Effective electron mass and minimum direct gap of crystals that contain aluminium, calculated values

The following table gives the effective electron mass and minimum direct gap for 14 crystals that contain aluminium. These values come from PBE calculations carried out in ABINIT.

| crystal | structure | electron mass (mₑ) | minimum direct gap (eV) |
|---|---|---|---|
| Al3Ga2As5 | R3m | 0.06 | 0.853 |
| AlGa2InS6 | Cm | 0.19 | 1.112 |
| AlGaInN3 | Cm | 0.16 | 1.272 |
| AlGa3AsP3 | Cm | 0.12 | 1.303 |
| YSc2AlN4 | Cm | 0.28 | 1.357 |
| Sc2AlN3 | P-3m1 | 0.32 | 1.871 |
| AlGaCu2O4 | P-3m1 | 0.53 | 1.900 |
| ScAlInN3 | Cm | 0.27 | 1.932 |
| Sc3AlGa2N6 | P3m1 | 0.27 | 2.573 |
| ScAlGa2O6 | Cm | 0.34 | 2.777 |
| Sc2AlGaO6 | Cm | 0.54 | 2.800 |
| YAl4GaN6 | Cm | 0.29 | 2.917 |
| AlB2N3 | Imm2 | 0.41 | 3.309 |
| ScAl4GaN6 | Cm | 0.32 | 3.422 |

A larger minimum direct gap is, in most cases, accompanied by a larger effective electron mass. YAl4GaN6 departs from this trend. Its minimum direct gap is larger than that of AlGaCu2O4 (2.917 eV against 1.900 eV), yet its effective electron mass is smaller (0.29 mₑ against 0.53 mₑ). Although their minimum direct gap is almost equal, at 2.777 eV for ScAlGa2O6 and 2.800 eV for Sc2AlGaO6, the two differ clearly in effective electron mass: 0.34 mₑ against 0.54 mₑ. The mean effective electron mass is 0.47 mₑ among the 3 crystals that contain oxygen and 0.24 mₑ among the rest. Sc2AlGaO6 has the largest effective electron mass in the table, and Al3Ga2As5 has the smallest effective electron mass.